## Table of band gaps for crystals of space group P2/m that contain oxygen

The table lists the band gaps of 15 crystals of space group P2/m that contain oxygen, which we calculate with PBE0@PBE in GPAW. The crystal structures come from an earlier relaxation with r2SCAN. We take the mean atomic mass from the formula, not from the calculations.

```
crystal	band gap (eV)	mean atomic mass (u)
Zr3SiO8	5.372	36
WTeO6	3.489	51
SiSn3O8	4.013	43
TaNbO5	4.457	51
Si3SnO8	5.834	28
HfGe4SnO8	3.028	51
Nb2O5	4.209	38
HfCd4SnO8	3.096	62
HfZn4SnO8	4.171	49
SiGe3O8	5.002	31
Si3GeO8	6.815	24
Mg2ZnCd3O6	2.210	46
Y4AsClO4	2.512	53
Mg4HfSnO8	6.043	37
HfSi3O8	4.458	33
```

- We see band gap and mean atomic mass move in opposite directions in most rows: a crystal with a larger band gap usually has a lower mean atomic mass.
- WTeO6 and Mg2ZnCd3O6 go against this tendency. The band gap of WTeO6 is larger (3.489 eV against 2.210 eV), yet its mean atomic mass is higher (51 u against 46 u).
- The comparison of TaNbO5 with SiSn3O8 gives a further exception. Although TaNbO5 has the larger band gap, with 4.457 eV against 4.013 eV, its mean atomic mass (51 u) is higher than the value for SiSn3O8 (43 u).
- Si3GeO8 has the largest band gap in the table, 6.815 eV, and Mg2ZnCd3O6 has the smallest band gap, 2.210 eV.